Overview of Fermi velocity and density of states near the Fermi level in crystals that contain lanthanum

This table lists the Fermi velocity and density of states near the Fermi level of 8 crystals that contain lanthanum, as calculated with LDA (VWN) in FLEUR MaX-R8.1. Before these calculations, all structures were relaxed with r2SCAN. No calculation is involved in the mean atomic mass, which is taken from the formula.

| crystal | structure | mean atomic mass (u) | mean Fermi velocity (×10⁵ m/s) | DOS within 0.2 eV of the Fermi level (states/eV per atom) |
|---|---|---|---|---|
| LaRu2 | P6/mmm | 113.7 | 3.154 | 1.15 |
| LaAg | CsCl type | 123.4 | 4.466 | 1.09 |
| LaMg | CsCl type | 81.6 | 3.349 | 1.08 |
| LaZn | CsCl type | 102.1 | 3.978 | 1.07 |
| LaAu2 | P6/mmm | 177.6 | 4.567 | 0.80 |
| LaPd2 | P6/mmm | 117.2 | 4.164 | 0.62 |
| LaCu2 | P6/mmm | 88.7 | 5.349 | 0.62 |
| LaGa2 | P6/mmm | 92.8 | 4.498 | 0.57 |

- In most cases, the crystals whose density of states near the Fermi level is higher have a lower Fermi velocity.
- One exception is LaAg: its density of states near the Fermi level is higher than that of LaZn (1.09 states/eV per atom against 1.07 states/eV per atom), yet its Fermi velocity is higher (4.466 ×10⁵ m/s against 3.978 ×10⁵ m/s).
- Of all entries, LaCu2 has the highest Fermi velocity, at 5.349 ×10⁵ m/s, and LaRu2 the lowest, at 3.154 ×10⁵ m/s.